Logged here are 14 crystals of space group P-62m with their density of states near the Fermi level and formation energy, computed at the PBEsol level using ABINIT 10.8.3. The column of mean atomic mass comes from the chemical formula, not from the calculations.

| crystal | DOS within 0.2 eV of the Fermi level (states/eV per atom) | mean atomic mass (u) | formation energy (eV/atom) |
|---|---|---|---|
| ScTi5 | 1.0 | 47 | 0.03 |
| ScNiGe | 0.6 | 59 | -0.84 |
| ScCuGe | 0.2 | 60 | -0.72 |
| NbMoSi | 0.4 | 72 | -0.60 |
| ScRuGe | 0.3 | 73 | -0.83 |
| Ta2VN3 | 0.2 | 76 | -1.35 |
| Ta2CrN3 | 0.3 | 76 | -1.15 |
| HfFeB | 0.5 | 82 | -0.63 |
| HfCoB | 0.4 | 83 | -0.71 |
| Ta2NbN3 | 0.1 | 83 | -1.39 |
| HfRuB | 0.2 | 97 | -0.77 |
| TaN | 0.1 | 97 | -1.39 |
| Ta2WN3 | 0.5 | 98 | -1.06 |
| HfMoSi | 1.0 | 101 | -0.68 |

Taken across the table, the crystals with the higher formation energy mostly show the higher density of states near the Fermi level too. Compare ScCuGe and Ta2WN3. Although ScCuGe has the higher formation energy (-0.72 eV/atom, with -1.06 eV/atom for Ta2WN3), its density of states near the Fermi level is lower, at 0.2 states/eV per atom against 0.5 states/eV per atom. The 5 crystals that contain tantalum have a mean formation energy of -1.27 eV/atom, against -0.64 eV/atom for the others.